**Mean nearest-neighbour distance and density for a set of crystals of space group I-4**

We calculate the mean nearest-neighbour distance and density of 15 crystals of space group I-4. We use PET-MAD-S 1.6+D3(BJ) and run the calculations in UPET. The table below shows the results. The mean atomic mass is not a calculated result. It follows from the formula alone.

```
crystal      mean nearest-neighbour distance (Å)  mean atomic mass (u)  density (g/cm³)
BAsO4                                     1.5042                  25.0              3.7
AlAsS4                                    2.1913                  38.4              2.7
HfTiS4                                    2.2831                  59.1              3.7
Cu2ZnSnS4                                 2.3097                  54.9              4.7
ZnAlBiS4                                  2.3397                  61.4              4.2
GaInAg2S4                                 2.3671                  66.1              4.8
Al2CuAgSe4                                2.4207                  67.7              5.0
MgAlGaSe4                                 2.4227                  62.4              4.1
Al4GaAs5                                  2.4459                  55.2              4.1
BaLiAgGeSe4                               2.5488                  80.1              5.2
In5As4P                                   2.5884                  90.5              5.5
GaInCu2Te4                                2.5989                 102.8              6.0
In2HgSe4                                  2.6088                 106.6              6.2
GaInHgTe4                                 2.6859                 127.9              6.4
GaInAg2Te4                                2.6892                 113.8              6.0
```

The mean atomic mass and the mean nearest-neighbour distance tend to rise together. A higher mean atomic mass usually goes with a larger mean nearest-neighbour distance. An exception is GaInAg2S4 against Al4GaAs5. Its mean atomic mass is higher (66.1 u against 55.2 u), yet its mean nearest-neighbour distance is smaller (2.3671 Å against 2.4459 Å). GaInAg2Te4 has the largest mean nearest-neighbour distance in the table, at 2.6892 Å. BAsO4 has the smallest, at 1.5042 Å.